The layer spacing, energy above the bulk, electron affinity and ionisation energy of 9 sheets that contain oxygen were determined by vdW-DF-C09 calculations in SIESTA and are presented below.

\begin{tabular}{lrrrrr}
\hline
crystal & form & layer spacing (Å) & energy above the bulk (J/m²) & electron affinity (eV) & ionisation energy (eV) \\
\hline
MoO3 & 2 layers & 6.9208 & 0.474 & 6.897 & 8.3 \\
MoSnO5 & 2 layers & 6.8389 & 0.708 & 5.962 & 8.1 \\
PtO2 & 3 layers & 3.9179 & 0.654 & 5.820 & 7.2 \\
ZnMoO4 & 2 layers & 6.0469 & 0.552 & 5.145 & 7.8 \\
CrClO & 2 layers & 7.5941 & 0.319 & 5.025 & 5.6 \\
SnO & 2 layers & 4.7780 & 0.623 & 3.450 & 4.4 \\
YIO & 2 layers & 9.0126 & 0.337 & 2.894 & 6.3 \\
PbO & 2 layers & 4.8936 & 0.448 & 2.322 & 4.2 \\
Na2SnH6O6 & 2 layers & 4.3593 & 0.634 & 2.231 & 5.8 \\
\hline
\end{tabular}

The electron affinity generally follows the ionisation energy, being larger in crystals whose ionisation energy is higher. A counterexample is given by YIO and CrClO. With an ionisation energy of 6.3 eV, YIO exceeds CrClO (5.6 eV) in this respect, but its electron affinity, 2.894 eV, is smaller than the 5.025 eV found for CrClO.